## Crystals that contain yttrium: minimum direct gaps

The table lists 15 crystals that contain yttrium together with their minimum direct gaps, calculated with WC in SIESTA. The geometries on which these values rest were obtained by relaxation with PBE. The column of mean atomic masses does not derive from the calculations. It follows from the composition given by the formula.

```
crystal,structure,mean atomic mass (u),minimum direct gap (eV)
YTaO4,P-4m2,56,2.698
YSc3GaN5,R3m,36,1.197
Y3AlN4,C2/m,44,1.103
YAl3Ga2N6,P3m1,33,2.229
LuYSi2O7,C2/m,39,4.692
LaYO3,P3m1,55,4.342
Cs2YAuCl6,Fm-3m,76,2.678
YAlBN3,P2_1,28,1.639
Y2AlN3,P-3m1,41,1.431
Rb2YAuCl6,Fm-3m,67,2.732
YAlGaN3,P2_1,38,2.482
Y2TaNbO8,C2,48,3.848
YAlO3,R-3c,33,5.029
YScSi2O7,C2/m,27,4.414
Y2ZnSe4,spinel,80,0.238
```

A relation between the mean atomic mass and the minimum direct gap is not apparent from these data. The largest minimum direct gap in the table belongs to YAlO3, with 5.029 eV, and the smallest to Y2ZnSe4, with 0.238 eV. The mean minimum direct gap is 4.170 eV over the 6 crystals that contain oxygen and 1.748 eV over the remaining ones.